Mean nearest-neighbour distance, elastic constant C12, elastic constant C33 and elastic constant C11: calculated values for crystals that contain oxygen

Below are the mean nearest-neighbour distance, elastic constant C12, elastic constant C33 and elastic constant C11 of 6 crystals that contain oxygen. Each value was computed with PBEsol in the unnamed plane-wave code.

| crystal | structure | mean nearest-neighbour distance (Å) | C12 (GPa) | C33 (GPa) | C11 (GPa) |
|---|---|---|---|---|---|
| Mg2ZnCdO4 | P3m1 | 1.9927 | 93.8 | 173.08 | 163 |
| SnO2 | P4_2/nmc | 2.0326 | 251.0 | 205.86 | 271 |
| SrTiO3 | R3m | 2.0632 | 107.1 | 282.33 | 304 |
| MgCd2O3 | P3m1 | 2.0848 | 87.5 | 146.78 | 131 |
| Cd2BiSbO6 | R3 | 2.0915 | 129.5 | 131.04 | 216 |
| AmRbO2F2 | R-3m | 2.2076 | 57.3 | 62.63 | 102 |

Crystals with a larger mean nearest-neighbour distance tend to have a lower elastic constant C33. Compare SrTiO3 (mean nearest-neighbour distance 2.0632 Å, elastic constant C33 282.33 GPa) with Mg2ZnCdO4 (mean nearest-neighbour distance 1.9927 Å, elastic constant C33 173.08 GPa). The mean nearest-neighbour distance is larger for SrTiO3, but the elastic constant C33 is higher, contrary to the tendency. AmRbO2F2 has the largest mean nearest-neighbour distance in the table (2.2076 Å). The smallest mean nearest-neighbour distance is found for Mg2ZnCdO4 (1.9927 Å).